The table lists the band gap, ionisation energy and electron affinity of 7 sheets that contain tin, calculated with LAK in VASP 6.6.1. All structures were first relaxed with PBE and then used for these calculations.

```
crystal	band gap (eV)	ionisation energy (eV)	electron affinity (eV)
MgSnBr6	2.773	7.775	5.0
TiSn2S6	1.150	6.941	5.8
HfSnS4	1.025	7.116	6.1
ZrSnS4	0.928	7.101	6.2
ZrTiSn2S8	0.759	6.988	6.2
TiSnS4	0.651	6.920	6.3
TiSnF8	4.470	11.281	6.8
```

- At the top of the band gap scale stands TiSnF8 with 4.470 eV, at the bottom TiSnS4 with 0.651 eV.
- Ordered by ionisation energy, the crystals fall roughly into the same order of band gap.
- One departure from this trend concerns ZrSnS4 and TiSn2S6. Although the ionisation energy of ZrSnS4 is higher (7.101 eV versus 6.941 eV), its band gap is smaller (0.928 eV versus 1.150 eV).